Mean nearest-neighbour distance, transverse speed of sound, shear modulus and longitudinal speed of sound across crystals that contain rubidium

We look at 14 crystals that contain rubidium. Their mean nearest-neighbour distance, transverse speed of sound, shear modulus and longitudinal speed of sound were calculated with PBEsol. The code was the unnamed code.

```
crystal	mean nearest-neighbour distance (Å)	transverse speed of sound (km/s)	shear modulus (GPa)	longitudinal speed of sound (km/s)
RbKBa6 (P-6m2)	4.365	1.02	3.2	1.901
ThRb2F6 (P-62m)	2.431	1.85	19.1	3.561
Rb2CuAuO2 (C2/m)	2.183	1.21	7.5	2.460
Rb5KF6 (C2/m)	2.741	2.00	14.9	3.635
Rb2KNb3O9 (P3m1)	2.071	2.62	36.4	5.520
RbAg2I3 (Cmcm)	2.965	1.08	6.0	2.020
RbV2O5 (Pmmn)	1.870	2.70	26.3	4.663
Rb3Mo2Cl9 (P6_3/mmc)	2.619	1.38	6.4	2.515
Rb2SeBr6 (Fm-3m)	2.821	1.31	7.2	2.350
RbBiO2 (R-3m)	2.545	2.27	38.2	4.111
RbK5F6 (C2/m)	2.636	2.47	17.3	4.411
RbClO3 (R3m)	1.807	1.64	8.6	2.852
RbAuI2Br (P-1)	2.770	0.90	4.4	1.855
Rb2Au2IBr5 (P1)	2.689	0.96	5.0	1.987
```

Compare mean nearest-neighbour distance and shear modulus. In most cases, the crystal with the larger mean nearest-neighbour distance has the lower shear modulus. The tendency does not hold for RbBiO2 and RbClO3. The mean nearest-neighbour distance is 2.545 Å for RbBiO2 and 1.807 Å for RbClO3. The shear modulus is 38.2 GPa for RbBiO2 and 8.6 GPa for RbClO3, so higher for RbBiO2. Compare also Rb5KF6 with Rb3Mo2Cl9. The mean nearest-neighbour distance is larger for Rb5KF6 (2.741 Å) than for Rb3Mo2Cl9 (2.619 Å). The shear modulus of Rb5KF6 (14.9 GPa) is nevertheless higher than that of Rb3Mo2Cl9 (6.4 GPa). The largest mean nearest-neighbour distance in the table belongs to RbKBa6. The smallest belongs to RbClO3. A caveat: calculations of this kind cannot tell us if every crystal here can be made. Some are known only on paper.